### Calculated minimum direct gaps of crystals of space group I-4m2

The table below lists the minimum direct gaps of 9 crystals of space group I-4m2, calculated with PBE in Quantum ESPRESSO. Structural relaxation was carried out separately, with LDA, before the present calculations. The mean atomic mass listed in the table is not a calculated result. It follows directly from the chemical formula.

```
crystal      minimum direct gap (eV)  mean atomic mass (u)
Mg2CdHg2Te5                    0.654                120.02
AlIn6P7                        1.031                 66.62
HfSiO4                         4.250                 45.10
HfSiGeSnO8                     2.596                 43.83
TiSnO4                         2.842                 38.43
Mg2CdHg2S5                     0.995                 72.25
LiLaSb2O7                      0.505                 45.58
ZrHfSiGeO8                     5.152                 41.54
Mg2CdHg2Se5                    0.522                 95.71
```

Of the crystals in the table, ZrHfSiGeO8 has the largest minimum direct gap (5.152 eV) and LiLaSb2O7 the smallest (0.505 eV). A larger minimum direct gap generally goes together with a lower mean atomic mass in this table. Comparing Mg2CdHg2Te5 with LiLaSb2O7 gives a counterexample. The minimum direct gap is larger for Mg2CdHg2Te5 (0.654 eV against 0.505 eV), while the mean atomic mass is higher (120.02 u against 45.58 u). The mean minimum direct gap is 3.999 eV among the 3 crystals that contain hafnium and 1.091 eV among those that do not. For Mg2CdHg2S5 0.995 eV, Mg2CdHg2Se5 0.522 eV, Mg2CdHg2Te5 0.654 eV, which differ only by one element taken down its group, no uniform direction of change in the minimum direct gap is found.